Below are 10 crystals that contain lead. Their band gap, elastic constant C33 and elastic constant C11 were calculated using PBEsol as implemented in VASP.

```
crystal,structure,band gap (eV),C33 (GPa),C11 (GPa)
CdPbO3,R-3,0.00,139.2,217
PtPb,NiAs type,0.00,242.6,139
MgPbSeS,P4/mmm,0.00,136.0,110
CdPbS2,P4/mmm,0.00,142.5,107
MgPb3S4,R-3m,0.20,99.5,98
Ni3Pb2Se2,R-3m,0.00,116.1,97
SnPb2Se3,P-3m1,0.00,78.3,93
SnPb4Te3S2,R-3m,0.23,70.3,88
ZnAlPb,P4mm,0.00,83.4,85
PbH2,rutile,0.00,84.1,32
```

In most cases a crystal with a higher elastic constant C33 also has a higher elastic constant C11. Compare PbH2 and SnPb2Se3: 84.1 GPa against 78.3 GPa for the elastic constant C33, but 32 GPa against 93 GPa for the elastic constant C11, so the elastic constant C11 of PbH2 is lower despite its higher elastic constant C33. At the top end, PtPb reaches an elastic constant C33 of 242.6 GPa, and at the bottom end SnPb4Te3S2 has 70.3 GPa.